Below you'll find estimated Vickers hardness and Debye temperature for 9 crystals that contain gallium. These are calculated values. I used VASP with PBEsol. I didn't calculate the mean atomic mass. It's taken from the formula of each crystal.

<table>
<tr><th>crystal</th><th>estimated Vickers hardness (GPa)</th><th>mean atomic mass (u)</th><th>elastic Debye temperature (K)</th></tr>
<tr><td>GaB2SbP2 (P3m1)</td><td>11.97</td><td>46</td><td>535</td></tr>
<tr><td>Ga5As3P2 (Imm2)</td><td>7.11</td><td>64</td><td>368</td></tr>
<tr><td>Ga2InAsN2 (P3m1)</td><td>6.91</td><td>60</td><td>361</td></tr>
<tr><td>AlGa2SbAs2 (Pmn2_1)</td><td>5.63</td><td>73</td><td>313</td></tr>
<tr><td>Ga4Sb2AsP (I-42m)</td><td>5.57</td><td>79</td><td>300</td></tr>
<tr><td>AlGaInAs3 (Imm2)</td><td>5.30</td><td>73</td><td>304</td></tr>
<tr><td>Ga2InSb2As (I-4m2)</td><td>4.10</td><td>95</td><td>240</td></tr>
<tr><td>GaAlSb2 (P2/m)</td><td>3.96</td><td>85</td><td>251</td></tr>
<tr><td>Al2GaInSb4 (R3m)</td><td>3.94</td><td>91</td><td>244</td></tr>
</table>

The highest estimated Vickers hardness in the table belongs to GaB2SbP2 (11.97 GPa). The lowest belongs to Al2GaInSb4 (3.94 GPa). If you sort by estimated Vickers hardness, the Debye temperature mostly rises along with it. A higher estimated Vickers hardness tends to mean a higher Debye temperature. Compare Ga4Sb2AsP with AlGaInAs3. Ga4Sb2AsP has a higher estimated Vickers hardness (5.57 GPa against 5.30 GPa). Its Debye temperature, though, is lower: 300 K against 304 K.